**Table of maximum atomic spin moment and band gap for crystals that contain gadolinium**

The maximum atomic spin moment and band gap shown here for 7 crystals that contain gadolinium are calculated values. VASP was used, with TASK as the method. Prior to these calculations, the structures were relaxed with PBEsol.

```
crystal,max. spin moment of an atom (μB),band gap (eV)
GdInO3 (P-3m1),6.74,2.60
GdInO3 (P3m1),6.74,3.02
GdMg2Ni9 (R-3m),6.74,0.00
GdBi2ClO4 (P4/mmm),6.74,2.17
Gd2O3 (R-3c),6.75,5.56
Gd2O3 (P-3m1),6.75,5.04
GdGaO3 (R3c),6.76,5.60
```

The largest band gap in the table is found for GdGaO3 (5.60 eV), the smallest for GdMg2Ni9 (0.00 eV). Crystals with a larger band gap tend to have a larger maximum atomic spin moment as well.